Calculations with PET-MAD-S 1.6 in UPET supplied the formation energy, bulk modulus, Young's modulus and transverse speed of sound shown for the 7 crystals of space group P-4m2 in this table.

| crystal | formation energy (eV/atom) | bulk modulus (GPa) | Young's modulus (GPa) | transverse speed of sound (km/s) |
|---|---|---|---|---|
| MgHgS2 | -0.94 | 56.6 | 45.31 | 1.83 |
| InAlSb2 | -0.24 | 46.3 | 58.17 | 2.13 |
| PtIrMo6 | -0.09 | 213.8 | 207.81 | 2.45 |
| InBN2 | -0.09 | 221.0 | 261.96 | 3.96 |
| Al3Ga3Ag2 | 0.06 | 82.3 | 35.07 | 1.39 |
| SiSn2Pb | 0.19 | 44.4 | 51.23 | 1.80 |
| Ge3C | 0.52 | 103.3 | 152.98 | 3.29 |

Of the crystals in the table, Ge3C has the highest formation energy, at 0.52 eV/atom, and MgHgS2 has the lowest, at -0.94 eV/atom. Whatever the formation energy, the bulk modulus varies without any evident dependence on it in this set.